Calculated with PBE in VASP, the surface energy, density of states near the Fermi level and work function of 10 films that contain niobium are collected in the table below.

```
crystal	crystal structure	film	surface energy (J/m²)	DOS within 0.2 eV of the Fermi level (states/eV per atom)	work function (eV)
NbIrGe(010)	Pnma	5.9 Å	2.248	0.8	4.6
NbMn(010)	Cmmm	6.8 Å	1.888	1.0	4.3
Nb2BP(11-20)	P6_3/mmc	5.0 Å	2.771	0.5	4.2
NbAl5(10-10)	P6_322	4.3 Å	1.693	0.8	4.1
HfNbW2C3(11-20)	R3m	4.7 Å	2.855	0.6	3.9
Nb3B2(100)	P4/mbm	12.4 Å	3.138	0.5	3.8
NbW(001)	P2_1/m	5.3 Å	2.703	1.1	3.8
Hf3NbC4(11-20)	R-3m	4.9 Å	3.557	0.4	3.7
Nb2CN(100)	C2/m	13.4 Å	1.317	0.4	3.4
Nb4N5(001)	I4/m	4.3 Å	1.137	0.2	3.2
```

Where work function is larger, density of states near the Fermi level is usually higher too. Against the tendency, Nb2BP(11-20) shows a larger work function than NbW(001) (4.2 eV vs. 3.8 eV), while its density of states near the Fermi level is lower (0.5 states/eV per atom vs. 1.1 states/eV per atom). Of all entries, NbW(001) has the highest density of states near the Fermi level at 1.1 states/eV per atom, while Nb4N5(001) has the lowest at 0.2 states/eV per atom.